Volume per atom, formation energy, maximum zone-centre phonon frequency without LO shift and minimum optical phonon frequency of crystals that contain yttrium

The table summarizes the volume per atom, formation energy, maximum zone-centre phonon frequency without LO shift and minimum optical phonon frequency computed for 11 crystals that contain yttrium, using the PET-OMat-S method as implemented in UPET.

```json
[
  {"crystal": "Y3Ga4N7", "structure": "C2/m", "volume per atom (Å³)": 12.36, "formation energy (eV/atom)": -0.73, "max. phonon at Γ, no LO shift (cm⁻¹)": 668.8, "min. optical phonon at Γ (cm⁻¹)": -271.05},
  {"crystal": "YSc3AlN5", "structure": "Cm", "volume per atom (Å³)": 11.66, "formation energy (eV/atom)": -1.67, "max. phonon at Γ, no LO shift (cm⁻¹)": 649.0, "min. optical phonon at Γ (cm⁻¹)": 123.34},
  {"crystal": "YSc8Ga2BiN12", "structure": "C2/m", "volume per atom (Å³)": 12.12, "formation energy (eV/atom)": -1.28, "max. phonon at Γ, no LO shift (cm⁻¹)": 640.7, "min. optical phonon at Γ (cm⁻¹)": -190.36},
  {"crystal": "YGaN2", "structure": "P-3m1", "volume per atom (Å³)": 12.28, "formation energy (eV/atom)": -0.79, "max. phonon at Γ, no LO shift (cm⁻¹)": 608.6, "min. optical phonon at Γ (cm⁻¹)": -253.22},
  {"crystal": "YGaN2", "structure": "I4_1/amd", "volume per atom (Å³)": 12.68, "formation energy (eV/atom)": -0.83, "max. phonon at Γ, no LO shift (cm⁻¹)": 605.3, "min. optical phonon at Γ (cm⁻¹)": -240.38},
  {"crystal": "Y2Sc2AlN5", "structure": "Cm", "volume per atom (Å³)": 12.48, "formation energy (eV/atom)": -1.59, "max. phonon at Γ, no LO shift (cm⁻¹)": 591.0, "min. optical phonon at Γ (cm⁻¹)": -245.40},
  {"crystal": "Y2Sc2GaN5", "structure": "Cm", "volume per atom (Å³)": 12.74, "formation energy (eV/atom)": -1.41, "max. phonon at Γ, no LO shift (cm⁻¹)": 570.5, "min. optical phonon at Γ (cm⁻¹)": -172.87},
  {"crystal": "YNi2P2", "structure": "I4/mmm", "volume per atom (Å³)": 14.06, "formation energy (eV/atom)": -1.03, "max. phonon at Γ, no LO shift (cm⁻¹)": 388.4, "min. optical phonon at Γ (cm⁻¹)": 131.28},
  {"crystal": "YTi2Si2", "structure": "P-3m1", "volume per atom (Å³)": 20.86, "formation energy (eV/atom)": -0.40, "max. phonon at Γ, no LO shift (cm⁻¹)": 335.8, "min. optical phonon at Γ (cm⁻¹)": 128.74},
  {"crystal": "Y2MgSe4", "structure": "P-6m2", "volume per atom (Å³)": 32.55, "formation energy (eV/atom)": -1.48, "max. phonon at Γ, no LO shift (cm⁻¹)": 287.9, "min. optical phonon at Γ (cm⁻¹)": 30.03},
  {"crystal": "LuYCo4", "structure": "F-43m", "volume per atom (Å³)": 14.94, "formation energy (eV/atom)": -0.24, "max. phonon at Γ, no LO shift (cm⁻¹)": 248.3, "min. optical phonon at Γ (cm⁻¹)": 106.63}
]
```

The largest volume per atom is found for Y2MgSe4 (32.55 Å³), the smallest for YSc3AlN5 (11.66 Å³). Crystals with a higher maximum zone-centre phonon frequency without LO shift tend to show a smaller volume per atom. One counterexample is found in Y3Ga4N7, whose maximum zone-centre phonon frequency without LO shift is higher than that of YSc8Ga2BiN12 (668.8 cm⁻¹ against 640.7 cm⁻¹) while its volume per atom is larger (12.36 Å³ against 12.12 Å³). A mean volume per atom of 12.33 Å³ is found for the 7 crystals that contain nitrogen, and of 20.60 Å³ for the others. A negative frequency in the table is to be read as an imaginary one, and it signifies that the structure is unstable in this form.